Below are volume per atom, lattice parameter c and band gap of 9 crystals of space group I4/m that contain oxygen, all computed with LDA using SIESTA 5.4.2.

| crystal | volume per atom (Å³) | c (Å) | band gap (eV) |
|---|---|---|---|
| Sr2ZrNbO6 | 13.050 | 8.1665 | 0.000 |
| Sr2HfSnO6 | 13.036 | 8.1855 | 4.214 |
| Ba2CaWO6 | 14.142 | 8.3272 | 2.840 |
| Ca2VSbO6 | 11.509 | 7.9395 | 0.000 |
| Ba2CaMoO6 | 14.070 | 8.3153 | 2.155 |
| Ca2VBiO6 | 12.615 | 8.2026 | 0.715 |
| Sr2HfTiO6 | 12.293 | 7.9818 | 2.745 |
| Ba2TaBiO6 | 15.261 | 8.6184 | 2.671 |
| ZrSnPb2O6 | 13.525 | 8.2774 | 2.210 |

- Broadly, a crystal with a larger lattice parameter c also has a larger volume per atom.
- An exception: Ca2VBiO6 has the larger lattice parameter c (8.2026 Å against 8.1665 Å for Sr2ZrNbO6) but a smaller volume per atom (12.615 Å³ against 13.050 Å³).
- With 8.6184 Å, Ba2TaBiO6 tops the table in lattice parameter c. At the bottom is Ca2VSbO6, with 7.9395 Å.

Whether every one of these crystals can be made is not shown by such calculations. Some exist only on paper.